### Crystals that contain silicon: density of states near the Fermi level and volume per atom

This covers 10 crystals that contain silicon. For each one the table gives density of states near the Fermi level and volume per atom, calculated with optB88-vdW in CP2K.

```
crystal,structure,DOS within 0.2 eV of the Fermi level (states/eV per atom),volume per atom (Å³)
TiMoSi2,Pmc2_1,0.80,14.63
Ti2TaVSi4,Pmm2,0.62,14.79
Zr3NbSi2Ge2,Pm,0.45,18.00
SiGe,NiAs type,0.39,19.32
TiSi2,Fddd,0.38,14.47
LaIr2Si2,I4/mmm,0.37,17.95
LaIrSi3,I4mm,0.31,18.62
SrAg2Si2,I4/mmm,0.30,20.75
ZrSi,Pnma,0.25,17.84
SiC,Imm2,0.20,10.93
```

I see no clear link between density of states near the Fermi level and volume per atom in this table. The largest volume per atom in the table belongs to SrAg2Si2 (20.75 Å³). The smallest belongs to SiC (10.93 Å³).